The values below are calculated with PET-MAD-S 1.6 in UPET 0.3.1 and cover the bulk modulus and elastic constant C11 of 10 crystals that contain sulfur.

```
crystal	structure	bulk modulus (GPa)	C11 (GPa)
Hg4Te3S	P-4m2	41.6	64.2
Pb3Te2S	I4/mmm	41.4	68.8
Cd2Hg5S7	R3m	55.6	77.5
Hg2SeS	R-3m	65.2	89.3
GeSnS2	P4/mmm	55.9	94.6
MgCu4S5	I-4	83.2	101.5
Zn2SeS	P3m1	67.5	112.8
Zn3Be2Se4S	I-4m2	69.2	127.0
Sc2GeS	R-3m	80.3	135.1
Nb3S4	P6_3/m	85.4	135.9
```

The elastic constant C11 mostly increases along with the bulk modulus: a higher bulk modulus usually comes with a higher elastic constant C11. MgCu4S5 departs from this trend: its bulk modulus is higher than that of Zn3Be2Se4S (83.2 GPa against 69.2 GPa), yet its elastic constant C11 is lower (101.5 GPa against 127.0 GPa).

The 3 crystals that contain mercury have a mean bulk modulus of 54.1 GPa, and the others one of 69.0 GPa. With 85.4 GPa, Nb3S4 tops the table in bulk modulus, and Pb3Te2S comes last with 41.4 GPa.